A computational survey of lattice parameter a, lattice parameter b and density in crystals of space group P2/m that contain oxygen

The following table summarizes calculated lattice parameter a, lattice parameter b and density for 9 crystals of space group P2/m that contain oxygen. The calculations employed PET-MAD-S 1.6+D3(BJ) as implemented in UPET. Unlike the other columns, the mean atomic mass is determined by the formula alone and not by the calculations.

```
crystal	a (Å)	mean atomic mass (u)	b (Å)	density (g/cm³)
Si3GeO8	4.2231	23.74	2.716	4.9
GaAgH4O4	4.5302	24.56	3.133	4.5
Ti3SiO8	4.4760	24.97	2.869	4.3
ZrSi3O8	4.3173	25.29	2.812	4.7
SiGe3O8	4.3375	31.16	2.818	5.8
HfSi3O8	4.3125	32.56	2.804	6.1
Zr3SiO8	4.6556	35.81	3.142	5.2
SiSn3O8	4.5785	42.68	3.087	6.5
Hf3SiO8	4.6372	57.63	3.113	8.5
```

With some exceptions, the crystals with a larger lattice parameter b also show a larger lattice parameter a. This tendency is not without exceptions. Although GaAgH4O4 has the larger lattice parameter b (3.133 Å against 3.087 Å for SiSn3O8), its lattice parameter a of 4.5302 Å is smaller than that of SiSn3O8, 4.5785 Å. The largest lattice parameter b in the table, 3.142 Å, belongs to Zr3SiO8, and the smallest, 2.716 Å, to Si3GeO8.